Calculated values of change in volume per atom and distance to the site's neighbours for 18 phosphorus-doped crystals follow. All runs used PBEsol in the unnamed plane-wave code.

| crystal | crystal structure | defect | change in volume (%) | mean distance to neighbours (Å) |
|---|---|---|---|---|
| Sn4Pb2Se3S3 | Pm | P-doped, cell of 24 atoms | −1.905 | 2.846 |
| Ba4Zr3O10 | I4/mmm | P-doped, cell of 34 atoms | 3.582 | 2.644 |
| Ge3Sn5 | P-43m | P-doped, cell of 32 atoms | 0.086 | 2.644 |
| Sr2Hf3O8 | C2/m | P-doped, cell of 26 atoms | 2.763 | 2.601 |
| SiSn | R3m | P-doped, cell of 30 atoms | −0.198 | 2.537 |
| ZnIn2SnAs4 | I-42m | P-doped, cell of 32 atoms | −0.680 | 2.514 |
| GeSn | R3m | P-doped, cell of 30 atoms | −0.038 | 2.495 |
| Si2Ge3Sn | I-4m2 | P-doped, +1% biaxial strain in the (001) plane, cell of 30 atoms | −0.526 | 2.476 |
| HgSe | zinc blende | P-doped, cell of 54 atoms | −0.731 | 2.447 |
| AgSbS | Pnma | P-doped, cell of 24 atoms | −0.553 | 2.421 |
| ZnHgSeS | Pmm2 | P-doped, cell of 32 atoms | −1.019 | 2.370 |
| Nb4CN2 | I-4m2 | P-doped, cell of 35 atoms | 2.608 | 2.365 |
| PdSeS | Pca2_1 | P-doped, cell of 24 atoms | −6.581 | 2.332 |
| Zn6Se5S | P3m1 | P-doped, cell of 48 atoms | 0.004 | 2.311 |
| NbAlO4 | C2/m | P-doped, cell of 48 atoms | 2.299 | 2.284 |
| ZnCoPt2O4 | P2/m | P-doped, cell of 32 atoms | 2.866 | 2.169 |
| SrRu2O6 | P-31m | P-doped, cell of 27 atoms | 0.536 | 1.965 |
| MnCN2 | R-3m | P-doped, cell of 32 atoms | 3.272 | 1.619 |

P-doped Sn4Pb2Se3S3 has the largest distance to the site's neighbours in the table (2.846 Å), and P-doped MnCN2 has the smallest (1.619 Å). No clear trend links distance to the site's neighbours and change in volume per atom across these crystals. The 6 crystals that contain tin have a mean distance to the site's neighbours of 2.585 Å, the others one of 2.294 Å. For P-doped Nb4CN2 and P-doped PdSeS, the distance to the site's neighbours is close (2.365 Å, 2.332 Å), while the change in volume per atom is not (2.608 %, −6.581 %).